Using PBEsol in the unnamed plane-wave code, we computed the elastic constant C12, shear modulus and elastic constant C13 of 10 crystals of space group R3m that contain nitrogen. The table summarizes what came out.

```
crystal     C12 (GPa)  shear modulus (GPa)  C13 (GPa)
LiCSN           10.92                  5.0      10.64
GaInAsN         66.35                 38.0      50.71
AlIn3N4        101.40                 60.0      87.99
Ga3In2N5       102.37                 73.7      88.10
Ti2SiN         108.38                124.3     124.79
HfAlCN         130.23                109.9      96.22
Sc2GaIn2N5     133.50                105.5     101.31
ZrAlCN         133.77                102.3     100.96
HfTiN2         147.57                 86.7     141.54
ZrTi2NbN4      166.43                172.0     212.52
```

Of the crystals listed, ZrTi2NbN4 has the highest elastic constant C12 (166.43 GPa) and LiCSN has the lowest elastic constant C12 (10.92 GPa). In most rows, a higher elastic constant C12 is paired with a higher elastic constant C13. Treat this as a tendency, not a rule.

ZrAlCN and Ti2SiN go against this tendency. The elastic constant C12 of ZrAlCN (133.77 GPa) is higher than that of Ti2SiN (108.38 GPa), yet its elastic constant C13 (100.96 GPa) is lower than the elastic constant C13 of Ti2SiN (124.79 GPa). Group the rows into the 3 crystals that contain titanium and the rest. The first group has a mean elastic constant C12 of 140.79 GPa, the second a mean of 96.93 GPa.